## Calculated density and volume per atom for crystals of space group R3m that contain phosphorus

Tblite 0.8.0 was used to calculate density and volume per atom at the GFN1-xTB level for 9 crystals of space group R3m that contain phosphorus, and the table reports the values obtained. The mean atomic mass is not a calculated result. It follows directly from the chemical formula.

```
crystal      density (g/cm³)  mean atomic mass (u)  volume per atom (Å³)
B8AsP3N4                3.51                 19.40                   9.2
AlB4P4N                 2.87                 20.81                  12.0
InB3P4                  3.65                 33.89                  15.4
Ga4As2PN                4.71                 59.21                  20.9
Al2Ga3P5                3.15                 41.80                  22.0
In3BAs2P2               5.03                 70.88                  23.4
AlInP2                  3.56                 50.94                  23.8
Ga7Sb2As2P3             4.68                 69.60                  24.7
Al2In5As5P2             4.98                 76.04                  25.4
```

Crystals with a higher mean atomic mass mostly have a higher density as well. Compare AlB4P4N (mean atomic mass 20.81 u, density 2.87 g/cm³) with B8AsP3N4 (mean atomic mass 19.40 u, density 3.51 g/cm³). Here the crystal with the higher mean atomic mass has the lower density. The volume per atom is 12.0 Å³ for AlB4P4N and 9.2 Å³ for B8AsP3N4. This difference accounts for the lower density of AlB4P4N, despite its heavier atoms, because density equals mean atomic mass over volume per atom. Of the crystals in the table, 5 contain arsenic. Their mean density is 4.58 g/cm³, compared with 3.31 g/cm³ for the others.